This brief covers 11 crystals of three elements. Their net spin moment per atom and degree of spin polarisation near the Fermi level were calculated with MS2, run in VASP 6.6.1. Each structure had first been relaxed with PBEsol.

| crystal | structure | net moment per atom (μB) | degree of spin polarisation (%) |
|---|---|---|---|
| NdClO | P4/nmm | 1.0 | 100.0 |
| TaVO4 | Cmmm | 0.3 | 88.2 |
| VSnS4 | Cmmm | 0.2 | 66.1 |
| MnCoPb | half-Heusler | 1.9 | 64.6 |
| Co3Cu2Ru | Pmmm | 1.0 | 40.3 |
| FeCoB2 | Pmn2_1 | 0.3 | 38.0 |
| Mn2NCl | P3m1 | 1.0 | 19.8 |
| ZrCrN2 | P-3m1 | 0.6 | 19.1 |
| MnGa2Co | P4/mmm | 0.7 | 10.7 |
| Co2SiGe | Pmn2_1 | 0.2 | 8.2 |
| MnCuPd2 | Heusler | 1.1 | 1.5 |

Of all the entries, NdClO has the highest degree of spin polarisation near the Fermi level, at 100.0 %. The lowest degree of spin polarisation near the Fermi level, 1.5 %, is found for MnCuPd2. The net spin moment per atom does not follow the degree of spin polarisation near the Fermi level in any clear way here.